Computed density of states near the Fermi level, surface energy and mean nearest-neighbour distance of films with (101) faces

The table lists the density of states near the Fermi level, surface energy and mean nearest-neighbour distance of 8 films with (101) faces. All values were calculated with PBEsol in Quantum ESPRESSO.

```
crystal        crystal structure    film  DOS within 0.2 eV of the Fermi level (states/eV per atom)  surface energy (J/m²)  mean nearest-neighbour distance (Å)
Fe2B(101)                 I4/mcm   6.4 Å                                                       0.80                    3.1                               2.0490
Hf2Ge(101)                I4/mcm   4.1 Å                                                       1.14                    2.1                               2.7648
PdPb2(101)                I4/mcm   8.9 Å                                                       0.56                    0.7                               2.8291
HfWO4(101)                P4/mmm   8.6 Å                                                       0.54                    1.1                               2.0550
NiMo2(101)                I4/mcm   9.2 Å                                                       1.22                    3.1                               2.4292
Hg(101)                   I4/mmm  12.5 Å                                                       0.24                    0.3                               3.1547
TlCu2Se2(101)             I4/mmm  11.0 Å                                                       0.44                    0.4                               2.5423
BaRu2P2(101)              I4/mmm   7.6 Å                                                       0.77                    1.6                               2.4941
```

The largest mean nearest-neighbour distance belongs to Hg(101) (3.1547 Å). The smallest mean nearest-neighbour distance belongs to Fe2B(101) (2.0490 Å). Sorting by surface energy roughly reverses the order by mean nearest-neighbour distance. Crystals with a higher surface energy mostly have a smaller mean nearest-neighbour distance. One exception is Hf2Ge(101). It has a higher surface energy than HfWO4(101) (2.1 J/m² against 1.1 J/m²), but its mean nearest-neighbour distance is larger (2.7648 Å against 2.0550 Å).